### Maximum gap near the Fermi level and substitution energy of point defects in crystals that contain oxygen

The table lists maximum gap near the Fermi level and substitution energy for 16 point defects in crystals that contain oxygen. We compute every value with PBEsol, running ABINIT 10.8.3.

```
crystal    crystal structure                                                                defect  max. gap near the Fermi level (eV)  substitution energy (eV)
SnSO                   P2_13                                            Zr-doped, cell of 24 atoms                                0.52                     -4.99
GaIn3O6                   R3                                            Si-doped, cell of 40 atoms                                1.21                     -1.39
Ga2TeSO                 Imm2                                             I-doped, cell of 30 atoms                                1.32                      0.86
NbNO                  P2_1/c                                             F-doped, cell of 24 atoms                                1.57                      0.04
Ba2ZrO4               I4/mmm                                            Bi-doped, cell of 35 atoms                                1.69                      8.03
Hf2SiSnO8              I-4m2                                            Bi-doped, cell of 24 atoms                                1.81                      8.38
TiSnO4                  Cmmm                                            Zr-doped, cell of 24 atoms                                1.84                     -0.95
HfSO                   P2_13                                             P-doped, cell of 24 atoms                                1.92                      3.13
SrTiO3                P4/mmm  Ta-doped, −0.75% biaxial strain in the (001) plane, cell of 40 atoms                                2.03                      0.66
Ga2O3                   R-3c                                            Sn-doped, cell of 40 atoms                                2.23                      2.35
AlGaO3                    R3                                             N-doped, cell of 40 atoms                                2.56                      5.00
ZnBeO2                 I-42d                                            Al-doped, cell of 32 atoms                                2.80                     -1.18
LuNbSi2O8              I-4m2                                            Ga-doped, cell of 36 atoms                                2.82                      5.78
Sc2GaInO6                 R3                                            Si-doped, cell of 40 atoms                                2.99                     -0.43
SiO2                P4_2/mnm                                            Ag-doped, cell of 24 atoms                                3.51                     10.77
SiCO4                 C222_1                                            Al-doped, cell of 24 atoms                                6.23                     -2.91
```

Al-doped SiCO4 has the largest maximum gap near the Fermi level in the table, 6.23 eV, and Zr-doped SnSO has the smallest, 0.52 eV. If we plot substitution energy against maximum gap near the Fermi level for these crystals, we get no clear pattern. Al-doped ZnBeO2 and Ga-doped LuNbSi2O8 have almost the same maximum gap near the Fermi level, 2.80 eV and 2.82 eV, but their substitution energy differs clearly: -1.18 eV against 5.78 eV. Among these crystals, 4 contain silicon. Their maximum gap near the Fermi level averages 3.59 eV, compared with 1.89 eV for the others. The defect energies we give are for neutral defects, with atoms exchanged with the pure elements.